Results for crystals that contain tin: shear modulus, density and elastic constant C11

This section reports calculated shear modulus, density and elastic constant C11 for 19 crystals that contain tin. All values were obtained with MACE-MPA-0 as implemented in MACE.

| crystal | structure | shear modulus (GPa) | density (g/cm³) | C11 (GPa) |
|---|---|---|---|---|
| Mg2SiSnN4 | I-4 | 73.66 | 4.14 | 196 |
| Ba2CaSn3O9 | P4/mmm | 80.83 | 6.33 | 258 |
| Nb6AlSnC2 | Fm-3m | 58.85 | 7.74 | 282 |
| Ca4SnAs | I4mm | 21.59 | 3.23 | 50 |
| KLuSn2O6 | P4/mmm | 82.71 | 6.83 | 277 |
| Cs4SnPb3Br12 | Im-3m | 8.18 | 4.32 | 44 |
| Cs2SnCl6 | Fm-3m | 6.01 | 3.18 | 18 |
| ZnSnAs2 | I-42d | 24.85 | 5.29 | 82 |
| Sn2As2O7 | Fd-3m | 72.86 | 5.96 | 294 |
| HoOs2Sn2 | I4/mmm | 35.60 | 12.03 | 153 |
| BaSn2PbO6 | P4/mmm | 79.00 | 7.86 | 242 |
| Ca2SnPBr3 | P4/mmm | 15.56 | 3.68 | 69 |
| Si9SnC2 | P3 | 34.83 | 3.12 | 119 |
| FeRe2SnC | P4/mmm | 88.22 | 14.32 | 541 |
| HfSnPb2O6 | P4/mmm | 79.32 | 9.48 | 266 |
| Sn2Sb2O7 | Fd-3m | 73.60 | 6.59 | 258 |
| SrNb2SnO6 | P4/mmm | 50.88 | 5.92 | 327 |
| Sn8Sb4BrCl3 | R-3m | 8.84 | 5.43 | 48 |
| SnC | P6_3mc | 48.45 | 6.72 | 199 |

As a rule, the crystals whose elastic constant C11 is higher are also those whose shear modulus is higher. The tendency is not without exceptions. One departure from the trend concerns SrNb2SnO6 and Ba2CaSn3O9. With an elastic constant C11 of 327 GPa, SrNb2SnO6 lies above Ba2CaSn3O9 at 258 GPa, but its shear modulus, 50.88 GPa, is lower than that of Ba2CaSn3O9, 80.83 GPa. The tendency likewise fails for Nb6AlSnC2 relative to BaSn2PbO6. With values of 282 GPa and 242 GPa, the elastic constant C11 of Nb6AlSnC2 is higher, whereas its shear modulus (58.85 GPa) is lower than that of BaSn2PbO6 (79.00 GPa). Averaged over the 3 crystals that contain bromine, the elastic constant C11 is 54 GPa. For the others, the average is 223 GPa. The highest elastic constant C11 in the table belongs to FeRe2SnC (541 GPa), the lowest to Cs2SnCl6 (18 GPa).